### Minimum direct gap, density and effective hole mass of crystals that contain zinc

This table gives calculated values of the minimum direct gap, density and effective hole mass for 9 crystals that contain zinc. All calculations were carried out with LAK in VASP.

\begin{tabular}{lrrrr}
\hline
crystal & structure & minimum direct gap (eV) & density (g/cm³) & hole mass (mₑ) \\
\hline
Zn2Hg2SeS3 & P3m1 & 0.75 & 5.95 & 0.301 \\
HfZnP2 & R3m & 1.98 & 5.38 & 0.602 \\
Zn2SeS & P3m1 & 2.33 & 4.56 & 0.422 \\
ZnSn2O3 & C2/m & 2.02 & 5.68 & 1.051 \\
Zn2TeSe & P3m1 & 1.16 & 5.21 & 0.294 \\
CsZnAs & P-6m2 & 0.81 & 4.70 & 0.195 \\
MgZnSe2 & P-4m2 & 2.75 & 4.09 & 0.452 \\
BaZnNF & P4/nmm & 2.10 & 5.91 & 0.964 \\
MgZnSe2 & P3m1 & 2.54 & 4.08 & 0.447 \\
\hline
\end{tabular}

The highest density here is that of Zn2Hg2SeS3, 5.95 g/cm³, and the lowest is found for MgZnSe2 (P3m1), 4.08 g/cm³. Crystals with a larger minimum direct gap tend to have a lower density, although the trend is not perfect. The trend does not hold everywhere. Compare BaZnNF and CsZnAs, with a minimum direct gap of 2.10 eV and 0.81 eV respectively. Although BaZnNF has the larger minimum direct gap, its density of 5.91 g/cm³ is higher than the 4.70 g/cm³ found for CsZnAs. For the 5 crystals that contain selenium, the mean density comes to 4.78 g/cm³. For all other crystals it is 5.42 g/cm³.